### Results for crystals that contain silicon: elastic constant C13 and elastic constant C44

We calculated elastic constant C13 and elastic constant C44 for 9 crystals that contain silicon. The runs used PET-MAD-S 1.6 in UPET. Results are in the table.

```
crystal   structure  C13 (GPa)  C44 (GPa)
CdSiPb     P6_3/mmc      35.52          2
SiSn2Pb       P-4m2      34.69         26
SiGe2Pb         R3m      32.74         26
SiGe4Sn        P3m1      32.51         31
Pd5SiSn         R3m     115.56         31
Hf2Si3C5        R3m      94.45         36
CdMoSiO6       P312      79.70         37
Zr2RuSi    P6_3/mmc     118.76         75
Si5PbN8         I-4     189.04        150
```

- Sorting by elastic constant C44 roughly sorts by elastic constant C13 too. A higher elastic constant C44 mostly means a higher elastic constant C13.
- The trend fails for SiGe4Sn and CdSiPb. Of the two, SiGe4Sn has the higher elastic constant C44, at 31 GPa against 2 GPa. Yet its elastic constant C13 of 32.51 GPa is lower than the 35.52 GPa of CdSiPb.
- The elastic constant C44 of Si5PbN8 is the highest in the set (150 GPa). The elastic constant C44 of CdSiPb is the lowest (2 GPa).